### Computed volume per atom and formation energy for a set of crystals of three elements

Calculations with MACE-MPA-0+D3(BJ), carried out in MACE, gave the volume per atom and formation energy of 11 crystals of three elements shown in the table.

| crystal | structure | volume per atom (Å³) | formation energy (eV/atom) |
|---|---|---|---|
| SrTiO3 | I4/mcm | 12.0 | -3.3912 |
| MgSiO3 | Pnma | 8.3 | -2.8768 |
| TaNbO5 | P1 | 13.1 | -2.7976 |
| LaCuO2 | R-3m | 18.0 | -2.4495 |
| ZnCO3 | R-3c | 9.7 | -1.6076 |
| MgCd3O4 | Pm | 15.3 | -1.5480 |
| NaBiO3 | R-3 | 14.4 | -1.4017 |
| Pb2CO6 | C2 | 12.2 | -1.0657 |
| KBiS2 | Imma | 25.5 | -0.8305 |
| Zn4Se3S | Cm | 22.0 | -0.7280 |
| MgZnTe2 | P3m1 | 31.0 | -0.5804 |

Of the crystals in the table, MgZnTe2 had the highest formation energy (-0.5804 eV/atom) and SrTiO3 the lowest formation energy (-3.3912 eV/atom). Crystals with a higher formation energy generally had a larger volume per atom, although the trend was not strict. Compared with LaCuO2, Pb2CO6 had a higher formation energy (-1.0657 eV/atom against -2.4495 eV/atom) but a smaller volume per atom (12.2 Å³ against 18.0 Å³), contrary to the trend. ZnCO3 and TaNbO5 also ran counter to the tendency, in that ZnCO3 had a higher formation energy than TaNbO5 (-1.6076 eV/atom and -2.7976 eV/atom, respectively) but a volume per atom that was smaller (9.7 Å³ compared with 13.1 Å³). Grouping the crystals showed that the 8 that contain oxygen had an average formation energy of -2.1423 eV/atom, while the remaining ones had an average of -0.7130 eV/atom.